We report the maximum atomic spin moment, volume per atom and density of states near the Fermi level of 12 crystals of space group P3m1, calculated at the PBE level with Quantum ESPRESSO.

\begin{tabular}{lrrr}
\hline
crystal & max. spin moment of an atom (μB) & volume per atom (Å³) & DOS within 0.2 eV of the Fermi level (states/eV per atom) \\
\hline
TiV4CN4 & 0.35 & 8.99 & 0.453 \\
CoNiPd & 1.95 & 12.62 & 1.244 \\
AlCoCu & 1.24 & 12.43 & 0.888 \\
FeNiPt & 2.87 & 13.13 & 0.882 \\
Mn2Hg2Te3Se & 3.13 & 29.04 & 0.379 \\
FeNi2Pt & 2.81 & 12.65 & 1.201 \\
ZnCd2CuO4 & 0.40 & 14.39 & 0.463 \\
HfCrWC3 & 1.75 & 10.58 & 0.314 \\
CoCuPt & 1.90 & 13.17 & 0.957 \\
Mn2Cd2Te3Se & 4.29 & 25.58 & 0.300 \\
MnCoTeSe & 3.73 & 18.84 & 0.869 \\
GaCuO2 & 0.14 & 12.47 & 0.416 \\
\hline
\end{tabular}

The largest maximum atomic spin moment in the table belongs to Mn2Cd2Te3Se (4.29 μB), the smallest to GaCuO2 (0.14 μB). Crystals with a larger maximum atomic spin moment tend to have a larger volume per atom as well. An exception is CoNiPd, whose maximum atomic spin moment of 1.95 μB exceeds that of ZnCd2CuO4 (0.40 μB), yet whose volume per atom (12.62 Å³) is smaller than that of ZnCd2CuO4 (14.39 Å³).